**Lattice parameter a, band gap and density of states near the Fermi level across crystals of space group Fm-3m that contain chlorine**

For 13 crystals of space group Fm-3m that contain chlorine, lattice parameter a, band gap and density of states near the Fermi level were calculated with PBEsol, using VASP. The results are tabulated below.

| crystal | a (Å) | band gap (eV) | DOS within 0.2 eV of the Fermi level (states/eV per atom) |
|---|---|---|---|
| Tl2MoCl6 | 9.69 | 0.000 | 0.6 |
| Cs2NaVCl6 | 10.23 | 0.000 | 0.7 |
| Cs2DyCuCl6 | 10.26 | 0.000 | 0.8 |
| K2AgWCl6 | 10.03 | 0.000 | 1.3 |
| Rb2NbCl6 | 9.93 | 0.000 | 0.9 |
| Ag2AuAsCl6 | 9.91 | 0.000 | 0.2 |
| K2AuPCl6 | 9.98 | 0.000 | 0.1 |
| HfNbCl6 | 9.71 | 0.000 | 0.7 |
| DyTl2CuCl6 | 10.08 | 0.000 | 0.8 |
| ZrNbCl6 | 9.76 | 0.000 | 0.6 |
| K2PbClF6 | 9.42 | 0.000 | 0.8 |
| Rb2InCuCl6 | 10.00 | 0.000 | 0.2 |
| TiNbCl6 | 9.53 | 0.000 | 0.6 |

Lattice parameter a ranges from 9.42 Å for K2PbClF6 to 10.26 Å for Cs2DyCuCl6. Lattice parameter a and density of states near the Fermi level show no clear relation in this table. The 3 crystals that contain copper have a mean lattice parameter a of 10.11 Å. The others average 9.82 Å.

PBEsol usually underestimates band gaps compared with measurement.